# Electron affinity and ionisation energy across films with (001) faces that contain tin, calculated values

The electron affinity and ionisation energy of 13 films with (001) faces that contain tin are tabulated below. I obtained them from calculations with PBEsol, carried out in GPAW 26.7.0.

| crystal | crystal structure | film | electron affinity (eV) | ionisation energy (eV) |
|---|---|---|---|---|
| SnF2(001) | P2_12_12_1 | 12.4 Å | 2.25 | 5.6 |
| SnPbF4(001) | – | 8 Å, Sn at the surface | 2.61 | 6.4 |
| Hf2Sn3O10(001) | – | 8 Å, Hf at the surface | 3.43 | 5.1 |
| SiSn(001) | Pmma | 6.0 Å, H-capped | 4.00 | 5.0 |
| Sn(001) | diamond | 16.3 Å, H-capped | 4.47 | 4.6 |
| MgSnO3(001) | C2/m | 6.0 Å | 4.77 | 6.9 |
| Sn3Se2O4(001) | – | 8 Å, Se at the surface | 5.31 | 5.9 |
| SnSO(001) | P2_13 | 8.6 Å | 5.34 | 6.0 |
| MgSn2O5(001) | Cmcm | 10.2 Å | 5.59 | 6.6 |
| Sc2SnS2O3(001) | – | 10 Å, S at the surface | 5.77 | 6.4 |
| Sn3S2O4(001) | – | 8 Å, S at the surface | 5.77 | 6.6 |
| ZnSnO3(001) | C2/m | 15.1 Å | 6.01 | 7.8 |
| Si2Sn3O10(001) | – | 8 Å, Si at the surface | 7.08 | 7.7 |

Si2Sn3O10(001) has the largest electron affinity in the table, at 7.08 eV, and SnF2(001) the smallest electron affinity, at 2.25 eV. The data show a positive link between electron affinity and ionisation energy, although some crystals may not follow it. An example against the trend: Sc2SnS2O3(001) has a larger electron affinity than MgSnO3(001), 5.77 eV compared with 4.77 eV, and still a lower ionisation energy, 6.4 eV compared with 6.9 eV. Averaged over the 9 crystals that contain oxygen, the electron affinity is 5.45 eV, against 3.33 eV for the rest.